This table collects the c-axis product of resistivity and mean free path, density of states near the Fermi level and lattice parameter a of 8 crystals of space group P6/mmm that contain copper. Each value was calculated in VASP 6.6.1 with PBEsol.

```
crystal	c-axis product of resistivity and mean free path (×10⁻¹⁶ Ω m²)	DOS within 0.2 eV of the Fermi level (states/eV per atom)	a (Å)
InCu2	10.7	0.223	4.27
TiCu2	6.2	0.716	4.20
Cu2W	6.8	0.898	4.17
Cu2Mo	5.9	0.862	4.19
TaCu2	7.4	0.338	4.22
Ni3CuSn2	8.3	0.515	5.07
MgCu2	7.3	0.337	4.18
LiCu2	6.9	0.295	4.17
```

The highest density of states near the Fermi level in the table belongs to Cu2W (0.898 states/eV per atom), the lowest to InCu2 (0.223 states/eV per atom). The table shows a tendency for the c-axis product of resistivity and mean free path to be smaller in crystals whose density of states near the Fermi level is higher. Ni3CuSn2 and LiCu2 run against this tendency. Ni3CuSn2 has the higher density of states near the Fermi level of the two (0.515 states/eV per atom and 0.295 states/eV per atom), while its c-axis product of resistivity and mean free path is larger (8.3 ×10⁻¹⁶ Ω m² and 6.9 ×10⁻¹⁶ Ω m²).